The table below lists the ionisation energy, electron affinity and band gap of 8 sheets that contain selenium, calculated with LDA in PySCF 2.15.1. The crystal structures had been relaxed with r2SCAN+D3(BJ) before these calculations.

```
crystal                              form  ionisation energy (eV)  electron affinity (eV)  band gap (eV)
ZrHf3Se8                     single layer                    5.79                   5.321           0.47
W2SeS3                       single layer                    5.52                   3.693           1.82
WMoSe4                       single layer                    5.29                   3.781           1.51
ZrPtSn2Se8                   single layer                    5.89                   5.628           0.26
WSeS                         single layer                    5.37                   3.604           1.75
AgSbP2Se6                        2 layers                    5.65                   4.537           1.11
WMoSe3S                          2 layers                    4.90                   3.751           1.15
GaSe        turned 180°, Se over a hollow                    5.63                   4.297           1.33
```

In general, the band gap tends to be smaller where the electron affinity is larger, though not in every case. W2SeS3 goes against this trend. Its electron affinity is larger than that of WSeS, 3.693 eV against 3.604 eV. Yet its band gap is larger, 1.82 eV against 1.75 eV. Among these crystals, ZrPtSn2Se8 has the largest electron affinity, at 5.628 eV, and WSeS the smallest, at 3.604 eV.